The following 20 crystals of space group Pm are shown with formation energy and mean nearest-neighbour distance. The calculations used PBEsol and were run in the unnamed code. The mean atomic mass needs no calculation. The formula alone fixes it.

| crystal | formation energy (eV/atom) | mean nearest-neighbour distance (Å) | mean atomic mass (u) |
|---|---|---|---|
| Zn2CdHgSe3S | -0.51 | 2.457 | 89.09 |
| Hf2TiMoO8 | -2.93 | 2.008 | 52.40 |
| Fe2Te3Se | -0.28 | 2.452 | 95.58 |
| Nb2VWO8 | -2.40 | 1.969 | 45.72 |
| Sc4GaInN6 | -1.33 | 2.197 | 37.37 |
| Sc3B5As7P | -0.24 | 2.126 | 46.52 |
| Al2Ga3In2BP8 | -0.29 | 2.289 | 46.96 |
| CuAg5Sn2 | -0.02 | 2.849 | 105.04 |
| Mn2Fe3Ni4Pt3 | -0.10 | 2.530 | 91.45 |
| HfSi4PbN8 | -0.73 | 1.785 | 43.58 |
| Si5SnN8 | -0.89 | 1.753 | 26.51 |
| Al4SnPbO8 | -2.50 | 1.828 | 40.13 |
| Al5GaIn2As5N3 | -0.38 | 2.128 | 53.18 |
| In6SbAs3P2 | -0.16 | 2.604 | 91.45 |
| MgZnBi4O12 | -1.03 | 2.085 | 62.09 |
| VPbN2F2 | -0.99 | 1.965 | 54.03 |
| ScHf3Ti4Si8 | -0.86 | 2.512 | 62.29 |
| Mn3CoB4 | -0.50 | 1.967 | 33.37 |
| AlGa2InSb4 | -0.09 | 2.670 | 96.04 |
| Ni4Ir4Si5Ge3 | -0.55 | 2.353 | 85.12 |

The formation energy ranges from -2.93 eV/atom for Hf2TiMoO8 to -0.02 eV/atom for CuAg5Sn2. Crystals with a higher formation energy mostly have a larger mean nearest-neighbour distance too. One exception is Sc3B5As7P against ScHf3Ti4Si8. Sc3B5As7P has the higher formation energy (-0.24 eV/atom against -0.86 eV/atom), but its mean nearest-neighbour distance is smaller: 2.126 Å against 2.512 Å. The 4 crystals that contain oxygen have a mean formation energy of -2.21 eV/atom. The rest average -0.49 eV/atom.